We calculated the band gap and volume per atom for 12 crystals that contain sulfur and collected the results in the table below. The method was r2SCAN+D4, and the program was the unnamed code.

```
crystal    structure  band gap (eV)  volume per atom (Å³)
Na3SI          Pm-3m          3.167                  29.2
Ga2TeS2       I4_1md          2.475                  25.4
KAuS            Cmcm          2.435                  26.8
MgCu2SiS4     Pmn2_1          2.279                  18.4
Zn3CdS4         P3m1          2.145                  20.7
RbK5S6          Amm2          1.806                  30.8
ZnCd2S3         Imm2          1.800                  23.0
Ag2SO4          Fddd          1.699                  13.5
Cu4SO          P-43m          1.421                  15.6
GaCdCuS3          Cm          0.725                  20.4
Cu3AsS4        P-43m          0.000                  17.9
CuS         P4_2/mmc          0.000                  17.6
```

The band gap and the volume per atom tended to move together. Crystals whose band gap was larger mostly had a volume per atom that was larger. The trend breaks for Ga2TeS2 and RbK5S6. Although the band gap of Ga2TeS2 is larger (2.475 eV, compared with 1.806 eV for RbK5S6), the volume per atom of Ga2TeS2 is smaller (25.4 Å³, compared with 30.8 Å³). Averaged over the 5 crystals that contain copper, the band gap was 0.885 eV. Averaged over the others, it was 2.218 eV.